The mean nearest-neighbour distance and formation energy of crystals of space group P4mm

This table gives calculated mean nearest-neighbour distance and formation energy for 17 crystals of space group P4mm. The method is SCAN, and the program is VASP 6.6.1. Unlike the other columns, the mean atomic mass comes from the chemical formula, not from the calculations.

```
crystal	mean nearest-neighbour distance (Å)	formation energy (eV/atom)	mean atomic mass (u)
BaPd2SbP	2.6832	-0.81	100.6
TaWSi2Ge2	2.6453	-0.17	94.4
TiAlCoPt	2.5722	-0.84	82.2
CaHfPb2O6	2.1404	-2.32	72.9
HfSnO3	2.0789	-2.74	69.0
ZrTiPb2O6	2.0660	-2.65	64.9
CaZrPb2O6	2.1495	-2.28	64.2
SrTaNO2	2.0763	-2.66	62.9
PbTiO3	2.0017	-2.61	60.6
CaTiPb2O6	2.0749	-2.22	59.8
HfGeO3	2.0364	-2.55	59.8
BaTiS3	2.5440	-1.90	56.3
CaHfO3	2.0822	-3.64	53.3
MgHfO3	1.9934	-3.20	50.2
ZrTiSn2O6	2.0242	-2.58	47.3
Sr2ZrTiO6	2.1225	-3.57	41.0
MgTiO3	1.8748	-3.06	24.0
```

- Of all entries, BaPd2SbP shows the largest mean nearest-neighbour distance and MgTiO3 the smallest mean nearest-neighbour distance.
- In general, the mean nearest-neighbour distance is larger where the mean atomic mass is higher, though not in every case.
- Compare PbTiO3 with Sr2ZrTiO6: a higher mean atomic mass for PbTiO3 (60.6 u against 41.0 u) comes with a smaller mean nearest-neighbour distance (2.0017 Å against 2.1225 Å).
- In the series CaTiPb2O6 2.0749 Å, CaZrPb2O6 2.1495 Å, CaHfPb2O6 2.1404 Å, only one element changes, moving down its group, yet the mean nearest-neighbour distance goes up at some steps and down at others.